Computed basal-plane product of resistivity and mean free path and density for crystals that contain lithium

The table below gives the basal-plane product of resistivity and mean free path and density of 9 crystals that contain lithium, all calculated with PBEsol in VASP 6.6.1.

```
crystal	structure	basal-plane product of resistivity and mean free path (×10⁻¹⁶ Ω m²)	density (g/cm³)
LiAgGe	P6_3/mmc	13.405	6.4
LiAg	I4_1/amd	11.989	6.1
LiAg	P-3m1	8.287	5.6
LiCu2P2	I4/mmm	17.471	4.7
Li3Zn2	R-3m	8.763	3.4
LiTiS2	P-3m1	10.428	3.2
Li2YB2C	I4/mmm	12.972	3.0
LiO	P4_2/mmc	43.397	1.8
NaLi5	P-3m1	10.613	0.7
```

There is no obvious link between the basal-plane product of resistivity and mean free path and the density here. LiO has the largest basal-plane product of resistivity and mean free path in the table, at 43.397 ×10⁻¹⁶ Ω m², and LiAg (P-3m1) the smallest, at 8.287 ×10⁻¹⁶ Ω m². Although LiTiS2 and NaLi5 share nearly the same basal-plane product of resistivity and mean free path, 10.428 ×10⁻¹⁶ Ω m² against 10.613 ×10⁻¹⁶ Ω m², the density of LiTiS2 is 3.2 g/cm³ and that of NaLi5 is 0.7 g/cm³, a clear difference.